Films that contain molybdenum compared by density of states near the Fermi level and work function

For each of 14 films that contain molybdenum the table gives density of states near the Fermi level and work function from PBEsol calculations run in VASP 6.6.1. Before the property calculations, each structure was relaxed with PBE.

| crystal | crystal structure | film | DOS within 0.2 eV of the Fermi level (states/eV per atom) | work function (eV) |
|---|---|---|---|---|
| Co3Mo(0001) | P6_3/mmc | 8.2 Å | 1.150 | 5.13 |
| CoNiMo2(110) | Pmmm | 4.3 Å | 1.324 | 4.92 |
| FePt2Mo(100) | – | 9 Å, Fe at the surface | 1.035 | 4.90 |
| TaMo(010) | Cmmm | 9.3 Å | 0.812 | 4.74 |
| MoP2(100) | C2/m | 14.9 Å | 0.354 | 4.66 |
| MoP(11-20) | WC type | 6.5 Å | 0.761 | 4.64 |
| Ta7Mo2B6(100) | – | 9 Å, Mo at the surface | 0.598 | 4.47 |
| TiMoSi2Ge2(100) | C2 | 8.4 Å | 0.552 | 4.44 |
| WMoSi4(100) | Cmmm | 9.1 Å | 0.483 | 4.39 |
| NiMo(001) | P4/nmm | 10.9 Å | 1.591 | 4.31 |
| WMoC(010) | Pna2_1 | 12.2 Å | 0.588 | 4.30 |
| WMo(100) | Cmmm | 6.3 Å | 1.255 | 4.10 |
| RbRuMoAs2(100) | I-4m2 | 7.8 Å | 1.031 | 3.84 |
| HfMoC(11-20) | P3m1 | 7.8 Å | 0.783 | 3.48 |

A plot of density of states near the Fermi level against work function for these crystals would show scatter rather than a trend. Co3Mo(0001) has the largest work function in the table (5.13 eV), and HfMoC(11-20) has the smallest work function (3.48 eV). For NiMo(001), the work function is 4.31 eV and the density of states near the Fermi level is 1.591 states/eV per atom. For WMoC(010), they are 4.30 eV and 0.588 states/eV per atom. The work functions nearly agree, while the densities of states near the Fermi level do not.